All 7 point defects in crystals that contain tin in the table were calculated in the unnamed plane-wave code with r2SCAN, and the maximum atomic spin moment, change in volume per atom and maximum gap near the Fermi level given are the resulting values.

\begin{tabular}{lrrrrr}
\hline
crystal & crystal structure & defect & max. spin moment of an atom (μB) & change in volume (\%) & max. gap near the Fermi level (eV) \\
\hline
CaSnO3 & R-3 & Ga-doped, cell of 40 atoms & 0.1 & -1.0 & 3.739 \\
Rb2SnCl6 & Fm-3m & Al-doped, cell of 36 atoms & 0.1 & -1.8 & 2.958 \\
Si3SnO8 & Immm & Bi-doped, cell of 48 atoms & 0.2 & 2.0 & 1.960 \\
HfSnO4 & Pmma & 12.5\% N & 0.7 & -0.7 & 1.553 \\
ZnSnO3 & R-3 & Fe-doped, cell of 40 atoms & 3.4 & -1.5 & 1.070 \\
SnO2 & rutile & 6.25\% As & 0.4 & 7.0 & 0.325 \\
Cu2ZnSnSe4 & I-4 & Mo-doped, cell of 32 atoms & 1.5 & -1.3 & 0.304 \\
\hline
\end{tabular}

There is a general tendency here: where the maximum gap near the Fermi level is larger, the maximum atomic spin moment is usually smaller. This does not hold for HfSnO4 with 12.5% N and SnO2 with 6.25% As. The maximum gap near the Fermi level of HfSnO4 with 12.5% N is larger (1.553 eV against 0.325 eV), but its maximum atomic spin moment of 0.7 μB is larger than the 0.4 μB of SnO2 with 6.25% As. The maximum gap near the Fermi level ranges from 0.304 eV for Mo-doped Cu2ZnSnSe4 up to 3.739 eV for Ga-doped CaSnO3.